# Crystals of space group P2/m that contain nitrogen: mean nearest-neighbour distance, density and lattice parameter b

The table below lists 9 crystals of space group P2/m that contain nitrogen with their mean nearest-neighbour distance, density and lattice parameter b, all calculated with r2SCAN in VASP.

| crystal | mean nearest-neighbour distance (Å) | density (g/cm³) | b (Å) |
|---|---|---|---|
| YSc4BN6 | 2.118 | 4.418 | 3.08 |
| NbRuN2 | 2.114 | 8.983 | 3.20 |
| Y3Sc2BN6 | 2.150 | 4.927 | 3.18 |
| YSc4AlN6 | 2.220 | 4.547 | 3.19 |
| HfW2N3 | 2.170 | 15.326 | 2.97 |
| TaNbN2 | 2.148 | 11.623 | 3.10 |
| YSc4GaN6 | 2.236 | 4.979 | 3.21 |
| YSc4InN6 | 2.275 | 5.303 | 3.26 |
| LuScIn2N4 | 2.306 | 8.343 | 3.32 |

For the mean nearest-neighbour distance, the two extremes are LuScIn2N4, at 2.306 Å, and NbRuN2, at 2.114 Å. Crystals with a larger lattice parameter b mostly have a larger mean nearest-neighbour distance as well, although this is a tendency rather than a strict rule. An exception appears with NbRuN2 and HfW2N3. The mean nearest-neighbour distance of NbRuN2 is smaller (2.114 Å, against 2.170 Å for HfW2N3), even though NbRuN2 has the larger lattice parameter b (3.20 Å, against 2.97 Å). For YSc4BN6 2.118 Å, YSc4AlN6 2.220 Å, YSc4GaN6 2.236 Å, YSc4InN6 2.275 Å, which differ only in one element from the same group, the mean nearest-neighbour distance increases from each crystal to the next.